### Computed volume per atom and lattice parameter c for crystals of space group I4_1md that contain oxygen

The table lists the volume per atom and lattice parameter c of 6 crystals of space group I4_1md that contain oxygen. All values were calculated with PBE+U in VASP.

| crystal | volume per atom (Å³) | c (Å) |
|---|---|---|
| TaVO4 | 11.5 | 6.168 |
| FeSbO4 | 11.5 | 6.250 |
| NbCrO4 | 11.4 | 6.122 |
| TaCrO4 | 11.3 | 6.111 |
| Cr2NiO4 | 10.8 | 8.263 |
| VIrO4 | 10.7 | 6.209 |

Compare the lattice parameter c with the volume per atom. No clear pattern appears.